Each row is one of 11 crystals of three elements. The columns give the minimum direct gap and effective hole mass. These were calculated in ABINIT 10.8.3 with LDA.

| crystal | structure | minimum direct gap (eV) | hole mass (mₑ) |
|---|---|---|---|
| ScInN2 | I-42d | 2.468 | 1.6 |
| K3ICl2 | P-6m2 | 3.156 | 1.0 |
| HfGeO4 | Cmmm | 1.722 | 1.6 |
| GaInN2 | I-42d | 0.633 | 0.2 |
| HfPbO3 | cubic perovskite | 2.409 | 0.4 |
| Si2CO6 | C2 | 6.481 | 2.8 |
| Mg3ZnSe4 | P3m1 | 1.856 | 0.4 |
| Al4SbAs3 | I-42m | 1.033 | 0.2 |
| GaIn2P3 | Cm | 0.699 | 0.1 |
| GaIn2P3 | Imm2 | 0.818 | 0.1 |
| TiOF2 | P4/mmm | 2.153 | 0.6 |

The effective hole mass and the minimum direct gap tend to rise together. A larger effective hole mass mostly goes with a larger minimum direct gap. One exception is HfGeO4. It has a larger effective hole mass than HfPbO3 (1.6 mₑ against 0.4 mₑ), but a smaller minimum direct gap (1.722 eV against 2.409 eV). The 3 crystals that contain gallium have a mean effective hole mass of 0.1 mₑ. The others have a mean of 1.1 mₑ.